## Results for crystals that contain phosphorus: density of states near the Fermi level, degree of spin polarisation near the Fermi level and maximum atomic spin moment

The density of states near the Fermi level, degree of spin polarisation near the Fermi level and maximum atomic spin moment reported here for 7 crystals that contain phosphorus are calculated values. They were obtained with the unnamed plane-wave code, using PBEsol.

| crystal | structure | DOS within 0.2 eV of the Fermi level (states/eV per atom) | degree of spin polarisation (%) | max. spin moment of an atom (μB) |
|---|---|---|---|---|
| VPO4 | Cmmm | 0.37 | 80.00 | 1.06 |
| Mn3WAs2P2 | Pm | 0.52 | 21.99 | 1.93 |
| MnCoB2P2 | Pm | 0.59 | 1.97 | 0.56 |
| MnP | Pnma | 0.65 | 20.34 | 1.24 |
| CrP | P6_3/mmc | 0.83 | 41.67 | 1.07 |
| Mn2P | P-62m | 0.88 | 40.03 | 2.45 |
| Ni8PC | P4/mmm | 1.38 | 38.10 | 0.70 |

Of the crystals listed, Ni8PC has the highest density of states near the Fermi level (1.38 states/eV per atom) and VPO4 the lowest density of states near the Fermi level (0.37 states/eV per atom). A systematic dependence of the density of states near the Fermi level on the maximum atomic spin moment cannot be identified from these data. Although the maximum atomic spin moments of VPO4 and CrP are almost equal, at 1.06 μB and 1.07 μB, their densities of states near the Fermi level are clearly different, at 0.37 states/eV per atom and 0.83 states/eV per atom.